Results for point defects in crystals that contain aluminium: density of states near the Fermi level and maximum shift of a host atom

We calculated density of states near the Fermi level and maximum shift of a host atom for 21 point defects in crystals that contain aluminium with r2SCAN in VASP 6.6.1, and the results are collected in the table below.

```
crystal     crystal structure                                                             defect  DOS within 0.4 eV of the Fermi level (states/eV per atom)  max. shift of a host atom (Å)
Al4CuIr                  I422                                Cu-on-Ir antisite, cell of 24 atoms                                                      0.359                          0.092
Al2Cu            antifluorite                                Al-on-Cu antisite, cell of 24 atoms                                                      0.259                          0.129
Al5CuW2                P4/mmm                W vacancy (next to 8 Al and 4 Cu), cell of 31 atoms                                                      0.190                          0.135
AlPt                    P2_13                                   B interstitial, cell of 33 atoms                                                      0.178                          0.309
SrAl4                  I4/mmm                                   N interstitial, cell of 26 atoms                                                      0.231                          0.321
AlCu                     C2/m                         Cu vacancy (site 1 of 3), cell of 29 atoms                                                      0.198                          0.141
Nb3Al                   Pm-3n                                Nb-on-Al antisite, cell of 32 atoms                                                      1.072                          0.034
LiAl2Rh               Heusler                                       Rh vacancy, cell of 31 atoms                                                      0.339                          0.056
Al4CuRu                P4/mmm                                Ru-on-Al antisite, cell of 24 atoms                                                      0.471                          0.258
AlBSbAs                   R3m                                       As vacancy, cell of 27 atoms                                                      0.150                          2.630
Zr2AlC               P6_3/mmc                                       Al vacancy, cell of 31 atoms                                                      0.402                          0.188
TiAl6Mo                  C2/m  Mo-on-Al antisite (next to 8 Al, 1 Mo and 3 Ti), cell of 24 atoms                                                      0.405                          0.092
Al5Ni2               P6_3/mmc                                   N interstitial, cell of 29 atoms                                                      0.316                          0.092
TiAl2                    Pmmn                                   H interstitial, cell of 25 atoms                                                      0.617                          0.073
TiAl                   P4/mmm                                Ti-on-Al antisite, cell of 32 atoms                                                      0.875                          0.025
Al3InC3                 P-6m2                                  Li interstitial, cell of 29 atoms                                                      0.193                          0.127
Al3Ga3PN5                P3m1                    P-on-N antisite (site 1 of 5), cell of 36 atoms                                                      0.036                          0.501
TiAl3                    Cmmm                                       Ti vacancy, cell of 35 atoms                                                      0.476                          0.212
TiTa3Al2C2               P3m1                                       Ti vacancy, cell of 31 atoms                                                      0.302                          0.073
TiNbAl5Cu              P4/mmm                                Nb-on-Ti antisite, cell of 32 atoms                                                      0.615                          0.043
CaAl2             cubic Laves                                       Al vacancy, cell of 23 atoms                                                      0.455                          0.068
```

Sorting by density of states near the Fermi level mostly sorts by maximum shift of a host atom in reverse: crystals with a higher density of states near the Fermi level generally show a smaller maximum shift of a host atom. Compare the Ti vacancy in TiAl3 with the Ti vacancy in TiTa3Al2C2: the Ti vacancy in TiAl3 has the higher density of states near the Fermi level, 0.476 states/eV per atom against 0.302 states/eV per atom, and still its maximum shift of a host atom is larger, 0.212 Å against 0.073 Å. The largest maximum shift of a host atom in the table belongs to the As vacancy in AlBSbAs, at 2.630 Å, and the smallest to the Ti-on-Al antisite in TiAl, at 0.025 Å.